The rows hold 6 crystals of space group Im-3. Their mean nearest-neighbour distance and density are calculated values, obtained with revTPSS in VASP 6.6.1.

\begin{tabular}{lrr}
\hline
crystal & mean nearest-neighbour distance (Å) & density (g/cm³) \\
\hline
TiAl12 & 2.74 & 2.83 \\
NbAl12 & 2.75 & 3.15 \\
TaAl12 & 2.75 & 3.82 \\
Al12W & 2.72 & 3.95 \\
RhSb3 & 2.61 & 7.85 \\
IrSb3 & 2.62 & 9.28 \\
\hline
\end{tabular}

Where the density is higher, the mean nearest-neighbour distance is mostly smaller. One exception is TaAl12. Its density is higher than that of TiAl12, 3.82 g/cm³ against 2.83 g/cm³. Yet its mean nearest-neighbour distance is larger, 2.75 Å against 2.74 Å.